The table lists the density and volume per atom of 10 crystals that contain aluminium, calculated with PBE in VASP 6.6.1. Mean atomic mass: taken from the formula, not from the calculations. PBE: volumes usually slightly too large, densities slightly too low.

```
crystal,mean atomic mass (u),density (g/cm³),volume per atom (Å³)
Al5Sb3As2 (I-4m2),65.00,3.9,27.44
LaAlAu3Ge (P2/m),138.24,11.1,20.66
LiAl3 (Cu3Au type),21.97,2.2,16.30
Al2GaBN4 (Cm),23.82,4.0,9.84
Al2Ga4SbAs2P3 (Cm),58.12,4.2,23.13
BaSrAl7Ge (P4mm),48.65,3.5,22.98
AlIn3Sb2As2 (Pmm2),95.60,5.1,31.29
MgAlInS4 (Imma),42.05,3.3,21.06
AlGaIn6Sb4As4 (Pm),98.27,5.2,31.32
AlCuPtAs (Pmn2_1),90.13,9.4,15.94
```

Density and mean atomic mass mostly rise together: a higher density usually means a higher mean atomic mass. Al2GaBN4 and BaSrAl7Ge go against this. Al2GaBN4 has the higher density (4.0 g/cm³ against 3.5 g/cm³), yet its mean atomic mass is lower: 23.82 u against 48.65 u. BaSrAl7Ge has the heavier atoms but is still the less dense of the two. The reason is that its atoms take up more room: 22.98 Å³ per atom against 9.84 Å³ for Al2GaBN4. Density is the mean atomic mass divided by the volume per atom, so the larger volume outweighs the heavier atoms. The highest density belongs to LaAlAu3Ge, at 11.1 g/cm³. The lowest belongs to LiAl3, at 2.2 g/cm³.